Calculated Young's modulus, band gap and elastic constant C13 of crystals of four elements

For 8 crystals of four elements, the Young's modulus, band gap and elastic constant C13 were calculated with PBEsol. The program used was Quantum ESPRESSO. The table below shows the results. The column with the mean atomic mass was not calculated. It is obtained from the formula of each crystal. PBEsol usually gives band gaps that are smaller than measured ones.

```
crystal,Young's modulus (GPa),band gap (eV),C13 (GPa),mean atomic mass (u)
AlCuHg2Se4 (I-4),54.64,0.0,53,101
Zn3TeSeS (P3m1),72.71,0.3,37,72
KLaHf2O6 (P4/mmm),247.12,3.5,103,63
ZrMoCN (P4/mmm),442.75,0.0,110,53
ScGaIn2N4 (R-3m),272.22,1.2,99,50
SrMg2AsP (P3m1),95.80,1.3,28,48
Al2GaP2N (P3m1),131.37,0.0,57,33
Sc2Al3InN6 (P-3m1),372.68,1.2,94,31
```

ZrMoCN has the highest elastic constant C13, 110 GPa. SrMg2AsP has the lowest, 28 GPa. As a rule of thumb for this table, the higher the Young's modulus, the higher the elastic constant C13. Not every pair of crystals follows it.

Compare SrMg2AsP and AlCuHg2Se4. SrMg2AsP has the higher Young's modulus, 95.80 GPa against 54.64 GPa. Its elastic constant C13, however, is lower: 28 GPa against 53 GPa. The tendency also fails for Sc2Al3InN6 and KLaHf2O6. Sc2Al3InN6 has the higher Young's modulus of the two (372.68 GPa and 247.12 GPa), yet the elastic constant C13 of Sc2Al3InN6, 94 GPa, is lower than the 103 GPa of KLaHf2O6. Averaged over the 4 crystals that contain nitrogen, the elastic constant C13 is 90 GPa. Averaged over the rest, it is 55 GPa.